For 13 crystals of space group Fm-3m that contain bromine, the lattice parameter a and maximum zone-centre phonon frequency without LO shift below were calculated with PBEsol in the unnamed plane-wave code.

```
crystal       a (Å)  max. phonon at Γ, no LO shift (cm⁻¹)
Cs2YInBr6   11.6869                                186.65
Cs2YCuBr6   10.8006                                189.68
Cs2YAgBr6   11.0933                                194.79
Na6CdBr8    11.8259                                198.37
Cs2NaYBr6   11.2223                                201.03
Cs2SeBr6    10.6761                                217.51
Cs2LiLaBr6  11.1510                                222.11
Rb2OsBr6    10.3333                                222.23
Cs2ZrBr6    10.7960                                224.36
K2OsBr6     10.2063                                225.71
Tl2OsBr6    10.0943                                229.56
Cs2PtBr6    10.6166                                231.49
Ag2SeBr6     9.8877                                235.25
```

Na6CdBr8 has the largest lattice parameter a in the table (11.8259 Å), and Ag2SeBr6 has the smallest (9.8877 Å). As a rule, a larger lattice parameter a goes with a lower maximum zone-centre phonon frequency without LO shift in this table. Cs2NaYBr6 runs against this: its lattice parameter a is larger than that of Cs2YCuBr6 (11.2223 Å against 10.8006 Å), but its maximum zone-centre phonon frequency without LO shift is higher (201.03 cm⁻¹ against 189.68 cm⁻¹). The 3 crystals that contain osmium have a mean lattice parameter a of 10.2113 Å, the others one of 10.9756 Å. Whether every crystal listed can be made is not settled by these calculations. Some are known only on paper.